Computed change in volume per atom, distance to the site's neighbours and density of states near the Fermi level for point defects in crystals that contain antimony

The table below lists the change in volume per atom, distance to the site's neighbours and density of states near the Fermi level of 7 point defects in crystals that contain antimony. I calculated all values with LDA in VASP 6.6.1.

| crystal | crystal structure | defect | change in volume (%) | mean distance to neighbours (Å) | DOS within 0.4 eV of the Fermi level (states/eV per atom) |
|---|---|---|---|---|---|
| LaPd2Sb2 | P4/nmm | K-doped, cell of 30 atoms | 0.4 | 3.5530 | 0.416 |
| Ag3Sb | Pmm2 | Mg-doped, cell of 32 atoms | 0.4 | 2.9760 | 0.263 |
| PdSb | NiAs type | Sn-doped, cell of 32 atoms | -0.3 | 2.7252 | 0.426 |
| GaInSbAs | P3m1 | 25% Se | -1.5 | 2.6745 | 0.203 |
| AlInSbAs | P3m1 | Sn-doped, cell of 36 atoms | -0.4 | 2.6688 | 0.114 |
| GaInSb2 | P3m1 | 11.1% Si | 0.2 | 2.6454 | 0.126 |
| Ga3Sb2As | P3m1 | Sn-doped, +3% biaxial strain in the (0001) plane, cell of 24 atoms | 0.3 | 2.5998 | 0.148 |

Crystals with a higher density of states near the Fermi level mostly have a larger distance to the site's neighbours as well. I note an exception in Sn-doped Ga3Sb2As and Sn-doped AlInSbAs: Sn-doped Ga3Sb2As has the higher density of states near the Fermi level (0.148 states/eV per atom, against 0.114 states/eV per atom for Sn-doped AlInSbAs), while its distance to the site's neighbours of 2.5998 Å is smaller than the 2.6688 Å of Sn-doped AlInSbAs. The distance to the site's neighbours is largest for K-doped LaPd2Sb2, with 3.5530 Å, and smallest for Sn-doped Ga3Sb2As, with 2.5998 Å.